**Table of elastic constant C12 and elastic constant C11 for crystals that contain aluminium**

GPAW was used to calculate the elastic constant C12 and elastic constant C11 of 7 crystals that contain aluminium with PBE, and the results were entered in the table.

```
crystal           C12 (GPa)  C11 (GPa)
ScAlO3 (R-3)            161      353.1
LuZnAlPd (F-43m)         90      118.3
ScAl (CsCl type)         69       92.4
Sc2AlN3 (I4/mmm)         56      426.7
AlGaSbAs (P3m1)          36      104.5
AlInP2 (P-4m2)           30      131.3
AlF3 (R-3c)             -38      108.2
```

Sc2AlN3 showed the highest elastic constant C11 in the table (426.7 GPa), while the lowest elastic constant C11, 92.4 GPa, was found for ScAl. No clear relation between the elastic constant C11 and the elastic constant C12 appeared in this table. For the 3 crystals that contain scandium, the mean elastic constant C11 came to 290.7 GPa. The remaining crystals averaged 115.6 GPa.